# Table: ionisation energy and minimum direct gap for films that contain oxygen

The table lists ionisation energy and minimum direct gap for 9 films that contain oxygen, calculated with LDA in CP2K.

| crystal | crystal structure | film | ionisation energy (eV) | minimum direct gap (eV) |
|---|---|---|---|---|
| MgO(001) | rock salt | 6.2 Å | 5.540 | 3.81 |
| LaAlO3(100) | I4/mcm | 10.8 Å | 6.555 | 3.50 |
| Mg2ZnGeO4(110) | – | 8 Å, Ge at the surface | 4.256 | 3.22 |
| ZrO2(110) | I4_1/amd | 7.1 Å | 6.179 | 3.21 |
| KLaTi2O6(100) | I-42m | 8.2 Å | 6.502 | 2.34 |
| TiO2(110) | I4_1/amd | 6.7 Å | 6.747 | 2.16 |
| LaSO(110) | Cmce | 10.9 Å | 3.526 | 1.82 |
| MgZn2CdO4(11-20) | P3m1 | 8.2 Å | 6.090 | 1.27 |
| Cu6Ag2SO3(0001) | – | 12 Å, S at the surface | 5.381 | 0.98 |

In this set, ionisation energies do not follow minimum direct gaps in any clear way. The largest minimum direct gap belongs to MgO(001) (3.81 eV), the smallest to Cu6Ag2SO3(0001) (0.98 eV). The crystals Mg2ZnGeO4(110) and ZrO2(110) have nearly the same minimum direct gap, 3.22 eV and 3.21 eV, but clearly different ionisation energies, 4.256 eV and 6.179 eV.